Below are calculated volume per atom and density for 8 crystals of the WC type. The values come from PBE calculations run in the unnamed plane-wave code. The column for mean atomic mass is derived from the formula alone.

| crystal | volume per atom (Å³) | mean atomic mass (u) | density (g/cm³) |
|---|---|---|---|
| CsEu | 69.12 | 142.44 | 3.4 |
| RbPd | 27.47 | 95.94 | 5.8 |
| BaNb | 27.12 | 115.12 | 7.0 |
| ZnHg | 21.05 | 132.99 | 10.5 |
| BiC | 17.74 | 110.50 | 10.3 |
| TiAl | 16.71 | 37.42 | 3.7 |
| AgRh | 15.82 | 105.39 | 11.1 |
| CaO | 14.14 | 28.04 | 3.3 |

Where the mean atomic mass is higher, the volume per atom is usually larger too. The trend does not hold for ZnHg compared with RbPd. With a mean atomic mass of 132.99 u against 95.94 u, ZnHg still has the smaller volume per atom, 21.05 Å³ against 27.47 Å³. The largest volume per atom belongs to CsEu and the smallest volume per atom to CaO.